Given below: electron affinity, minimum direct gap, mean nearest-neighbour distance and layer spacing of 7 sheets that contain tellurium. All values were calculated with rev-vdW-DF2, using CP2K 2026.2.

<table>
<tr><th>crystal</th><th>form</th><th>electron affinity (eV)</th><th>minimum direct gap (eV)</th><th>mean nearest-neighbour distance (Å)</th><th>layer spacing (Å)</th></tr>
<tr><td>Bi2TeSe2</td><td>3 layers</td><td>5.36</td><td>0.54</td><td>2.9955</td><td>9.7881</td></tr>
<tr><td>BiSbTe3</td><td>2 layers</td><td>4.66</td><td>0.51</td><td>3.1126</td><td>10.3706</td></tr>
<tr><td>SnSb2Te4</td><td>2 layers</td><td>4.39</td><td>0.38</td><td>3.1098</td><td>14.0623</td></tr>
<tr><td>MoTe2</td><td>3 layers</td><td>4.02</td><td>0.98</td><td>2.7544</td><td>7.1325</td></tr>
<tr><td>WMoTe4</td><td>3 layers</td><td>3.93</td><td>0.95</td><td>2.7549</td><td>7.1484</td></tr>
<tr><td>WTe2</td><td>turned 180°, Te over a hollow</td><td>3.79</td><td>1.02</td><td>2.7574</td><td>7.3183</td></tr>
<tr><td>WTeSe</td><td>4 layers</td><td>3.36</td><td>0.70</td><td>2.6292</td><td>6.7773</td></tr>
</table>

The largest electron affinity belongs to Bi2TeSe2, at 5.36 eV. The smallest belongs to WTeSe, at 3.36 eV. In most cases, the crystal with the larger electron affinity also has the larger mean nearest-neighbour distance. Counterexample: MoTe2 and WTe2. Electron affinity: 4.02 eV and 3.79 eV. Mean nearest-neighbour distance: 2.7544 Å and 2.7574 Å. So MoTe2 has the larger electron affinity and yet the smaller mean nearest-neighbour distance. The 3 crystals that contain tungsten have a mean electron affinity of 3.69 eV, the others one of 4.61 eV.